## Crystals that contain niobium: elastic constant C33, shear modulus, bulk modulus and elastic constant C44

Below are MACE-MPA-0 results for 8 crystals that contain niobium. The calculations were run in MACE 0.3.16 and give the elastic constant C33, shear modulus, bulk modulus and elastic constant C44 of each crystal.

```
crystal    structure  C33 (GPa)  shear modulus (GPa)  bulk modulus (GPa)  C44 (GPa)
Na3NbH6O7         R3         85                 18.9                  38         20
HfNbN           P3m1        346                 82.0                 207         51
TaNbCN        P4/mmm        491                112.1                 335         63
Nb4ZnPbC2      P-6m2        188                 58.5                 138         51
Zr6NbN7         R-3m        385                117.9                 256        146
Hf5NbC3N3       P3m1        473                168.1                 269        174
NbV2B2C        P-3m1        436                153.3                 282        204
TiNb2CN2      I4/mmm        456                 95.8                 285         45
```

The elastic constant C33 of TaNbCN is the highest in this set, at 491 GPa. At the other end, Na3NbH6O7 has an elastic constant C33 of 85 GPa. The bulk modulus generally increases with the elastic constant C33. This holds for most, though not necessarily all, of the crystals. Compare Hf5NbC3N3 with NbV2B2C. The elastic constant C33 is 473 GPa for Hf5NbC3N3 and 436 GPa for NbV2B2C. The bulk modulus, however, is 269 GPa for Hf5NbC3N3 and 282 GPa for NbV2B2C, so that of Hf5NbC3N3 is lower. Of the crystals listed, 5 contain nitrogen. These have a mean elastic constant C33 of 430 GPa, compared with 236 GPa for the remainder.